This page gives calculated Young's modulus and mean nearest-neighbour distance for 11 crystals of three elements. The calculations were done in VASP at the PBEsol level. Keep in mind that the mean atomic mass is worked out from the formula alone.

| crystal | structure | mean atomic mass (u) | Young's modulus (GPa) | mean nearest-neighbour distance (Å) |
|---|---|---|---|---|
| Cs3KI4 | Pm-3m | 118.18 | 12.3 | 3.7653 |
| Cs3RbF4 | Pm-3m | 70.02 | 30.3 | 2.9430 |
| ScAlSb2 | P4/mmm | 78.86 | 64.4 | 2.8584 |
| CaSn3S4 | Pm-3m | 65.56 | 82.1 | 2.8622 |
| RbCuF3 | cubic perovskite | 41.20 | 94.0 | 2.1970 |
| LiGa2Ni | Heusler | 51.27 | 137.4 | 2.5234 |
| MgCu3O4 | Pm-3m | 34.87 | 173.1 | 2.0915 |
| Ni3AgC | Pm-3m | 59.19 | 181.2 | 2.0472 |
| ZrTi3N2 | Amm2 | 43.81 | 295.9 | 2.0955 |
| TiTa2N3 | I4/mmm | 75.30 | 415.9 | 2.1269 |
| Ti2TaB6 | R-3m | 37.95 | 598.8 | 1.9604 |

Ti2TaB6 comes out with the highest Young's modulus, at 598.8 GPa, while Cs3KI4 has the lowest Young's modulus, at 12.3 GPa. There is a rough trend that the mean nearest-neighbour distance is smaller where the Young's modulus is higher. The trend breaks for TiTa2N3 and MgCu3O4. TiTa2N3 has a Young's modulus of 415.9 GPa and MgCu3O4 one of 173.1 GPa, yet the mean nearest-neighbour distance is 2.1269 Å for TiTa2N3 and 2.0915 Å for MgCu3O4, so larger for TiTa2N3.